Using UPET 0.3.1 with PET-OMat-S, the elastic constant C33, Poisson's ratio and elastic constant C11 were calculated for 11 crystals of space group P4/mmm, and the results are collected below.

```
crystal    C33 (GPa)  Poisson's ratio  C11 (GPa)
TaMoC2           630            0.285        538
WMo3             455            0.297        416
Al2CoRu          304            0.262        276
Fe4Ni3Pt         288            0.279        214
CoNi             277            0.290        367
ScVPb2O6         261            0.341        251
NbAlPb2O6        259            0.263        305
Ba2ScTaO6        224            0.236        288
SrFe2PbO6        212            0.250        213
Fe6CoGe          172            0.299        261
HfCdSeO2         110            0.284        344
```

Of all entries, the Poisson's ratio is highest for ScVPb2O6, at 0.341, and lowest for Ba2ScTaO6, at 0.236. The elastic constant C11 and the Poisson's ratio of these crystals do not appear to be related in any systematic way.